### Values of effective electron mass and band gap for crystals of four elements

The table lists the effective electron mass and band gap of 14 crystals of four elements, calculated with HISS in the unnamed code. Structural relaxation had been carried out separately, with HSE06.

\begin{tabular}{lrrr}
\hline
crystal & structure & electron mass (mₑ) & band gap (eV) \\
\hline
ZnInAsSe & R3m & 0.091 & 1.30 \\
Cd3Hg2SeS4 & I-4m2 & 0.132 & 1.38 \\
Ag2GeTeS2 & Imm2 & 0.167 & 1.39 \\
Al3AgAs2Te2 & P-4m2 & 0.374 & 1.82 \\
Cd2SiSnP4 & I-4 & 0.196 & 2.39 \\
BeAg2SnS4 & I-4 & 0.247 & 2.66 \\
Y2ZnNiO6 & R-3 & 1.473 & 3.24 \\
GaAg2BS4 & I-4 & 0.237 & 3.38 \\
La2SeNF & C2/m & 0.861 & 3.43 \\
Zn2GaNO2 & Cmc2\_1 & 0.257 & 3.45 \\
MgMnW2O8 & P2 & 2.007 & 3.97 \\
LaLuAl2O6 & P4/mmm & 0.446 & 5.52 \\
LaLu3Al4O12 & Im-3m & 0.447 & 5.53 \\
La3LuAl4O12 & Im-3m & 0.445 & 5.61 \\
\hline
\end{tabular}

Of the crystals listed, MgMnW2O8 has the largest effective electron mass, at 2.007 mₑ, and ZnInAsSe the smallest effective electron mass, at 0.091 mₑ. The effective electron mass and the band gap tend to increase together across the table. The tendency does not hold for Y2ZnNiO6 and La3LuAl4O12: the effective electron mass of Y2ZnNiO6 is larger (1.473 mₑ against 0.445 mₑ), but its band gap, 3.24 eV, is smaller than that of La3LuAl4O12, 5.61 eV.